Listed here are 7 films that contain bismuth with their surface energy, density of states near the Fermi level and work function, calculated with PBEsol in SIESTA.

```
crystal,crystal structure,film,surface energy (J/m²),DOS within 0.2 eV of the Fermi level (states/eV per atom),work function (eV)
InAgBi(100),Imm2,6.4 Å,0.50,0.3,3.8
LiPd2Bi(110),P4/mmm,4.8 Å,0.54,0.4,3.8
ScBi(001),rock salt,14.9 Å,0.63,0.2,4.0
Ni3Bi4(001),C2/m,16.3 Å,0.66,0.6,4.1
NaYBi(100),I4/mmm,9.6 Å,0.71,0.8,2.9
PtBi(10-10),NiAs type,11.3 Å,0.87,0.5,4.1
Ti3Nb3Bi2(10-10),R32,10.8 Å,1.72,1.0,3.3
```

Crystals with a higher density of states near the Fermi level mostly have a higher surface energy as well. Compare InAgBi(100) and ScBi(001). The density of states near the Fermi level is 0.3 states/eV per atom for InAgBi(100) and 0.2 states/eV per atom for ScBi(001). The surface energy of InAgBi(100), 0.50 J/m², is nevertheless lower than that of ScBi(001), 0.63 J/m². At 1.0 states/eV per atom, the density of states near the Fermi level of Ti3Nb3Bi2(10-10) is the highest in the set. The density of states near the Fermi level of ScBi(001) is the lowest, at 0.2 states/eV per atom.